### Crystals that contain vanadium: calculated maximum zone-centre phonon frequency without LO shift and mean nearest-neighbour distance

Listed below are 18 crystals that contain vanadium with their maximum zone-centre phonon frequency without LO shift and mean nearest-neighbour distance, all calculated with PET-OMat-S in UPET.

| crystal | structure | max. phonon at Γ, no LO shift (cm⁻¹) | mean nearest-neighbour distance (Å) |
|---|---|---|---|
| Hf2TiVO8 | Pm | 975.7 | 1.885 |
| VFe | CsCl type | 203.5 | 2.492 |
| Ba2VSbO6 | Amm2 | 811.9 | 1.977 |
| TiV3Co8 | P-4m2 | 393.9 | 2.420 |
| Li2VGaO4 | C2/m | 574.6 | 2.060 |
| V2CN | P4/mmm | 630.8 | 2.071 |
| V3Co4NiSi4 | Pm | 457.2 | 2.319 |
| SrVP2 | Cmce | 430.4 | 2.456 |
| SrVZnO4 | I4mm | 870.7 | 1.920 |
| TaVCN | P3m1 | 704.1 | 2.145 |
| VMnC2 | Amm2 | 794.1 | 1.838 |
| Ca2HfVO6 | P4/mmm | 849.0 | 2.096 |
| V3Ga2Ni3N2 | P-4m2 | 608.5 | 2.074 |
| TaVGe | I4/mmm | 259.4 | 2.574 |
| TiVGe2 | Cmmm | 300.7 | 2.571 |
| Hf2NbVO8 | I-4 | 760.5 | 1.998 |
| HfVN2 | Pmmn | 597.4 | 2.139 |
| VWO5 | I4mm | 965.5 | 1.861 |

Among all entries, Hf2TiVO8 shows the highest maximum zone-centre phonon frequency without LO shift (975.7 cm⁻¹) and VFe the lowest (203.5 cm⁻¹). Crystals with a higher maximum zone-centre phonon frequency without LO shift mostly have a smaller mean nearest-neighbour distance, though there are exceptions. Consider TaVCN and Li2VGaO4. Although the maximum zone-centre phonon frequency without LO shift of TaVCN is higher (704.1 cm⁻¹ against 574.6 cm⁻¹), its mean nearest-neighbour distance is larger: 2.145 Å against 2.060 Å. The comparison of SrVZnO4 with VMnC2 runs against the tendency too: maximum zone-centre phonon frequency without LO shift is 870.7 cm⁻¹ for SrVZnO4 and 794.1 cm⁻¹ for VMnC2, so SrVZnO4 has the higher maximum zone-centre phonon frequency without LO shift, but mean nearest-neighbour distance is 1.920 Å for SrVZnO4 and 1.838 Å for VMnC2, which makes it larger for SrVZnO4. Crystals that contain oxygen, 7 in all, reach a mean maximum zone-centre phonon frequency without LO shift of 829.7 cm⁻¹. The remaining ones come to 489.1 cm⁻¹.

Calculations like these say nothing about whether all the crystals can be made. Some of them exist only on paper.